## Band gap on the k-point mesh and net spin moment per atom of crystals of space group Ama2 that contain oxygen

We ran r2SCAN calculations in VASP on 8 crystals of space group Ama2 that contain oxygen, and what you see in the table are the resulting band gap on the k-point mesh and net spin moment per atom. The structures weren't relaxed again. They had been relaxed with PBE+U before. A gap below 0.1 eV counts as zero. Keep in mind that the mean atomic mass comes from the formula, not from the calculations.

```
crystal     gap on the k-point mesh (eV)  mean atomic mass (u)  net moment per atom (μB)
Mn2BiSb3O8                          1.19                  58.0                     0.000
K2Co2Ge2O7                          1.67                  34.9                     0.000
MnAg4O3                             0.00                  66.8                     0.000
VAuO2                               0.00                  70.0                     0.000
Fe2PbSb3O8                          0.00                  58.0                     0.030
RbV4O9                              0.24                  30.9                     0.214
CaMnGe2O7                           1.05                  32.0                     0.273
V3MnO4F4                            0.10                  29.0                     0.833
```

The 3 crystals that contain vanadium have a mean net spin moment per atom of 0.349 μB, and the rest have one of 0.061 μB. There's a tendency here in the other direction. Where the mean atomic mass is higher, the net spin moment per atom is usually smaller. Not every crystal fits, though. Fe2PbSb3O8 has a mean atomic mass of 58.0 u against 34.9 u for K2Co2Ge2O7, but its net spin moment per atom, at 0.030 μB, is larger than the 0.000 μB of K2Co2Ge2O7.